# Calculated electron affinity and ionisation energy of films that contain oxygen

The 7 films that contain oxygen in the table below were treated with PBEsol+U in VASP, and their calculated electron affinity and ionisation energy are listed. The crystal structures used in these calculations had previously been relaxed with PBE.

```
crystal,crystal structure,film,electron affinity (eV),ionisation energy (eV)
MgZnO2(110),P4/mmm,4.3 Å,3.38,5.258
TiO2(001),I4_1/amd,12.1 Å,4.46,6.162
TiWO4(001),P2_1/c,9.9 Å,4.67,4.961
TiSnO4(100),I-4m2,3.9 Å,5.00,7.758
ZnSn2O5(001),Cmcm,15.6 Å,5.87,6.601
TiSiO4(100),Cmmm,12.6 Å,5.91,7.705
VAlO4(100),I-4m2,7.4 Å,6.35,7.962
```

The ionisation energy and the electron affinity broadly increase together across the table. This tendency is not without exceptions. MgZnO2(110) has a higher ionisation energy than TiWO4(001) (5.258 eV against 4.961 eV), yet its electron affinity is smaller (3.38 eV against 4.67 eV). The largest electron affinity in the table is that of VAlO4(100) (6.35 eV), and the smallest is that of MgZnO2(110) (3.38 eV).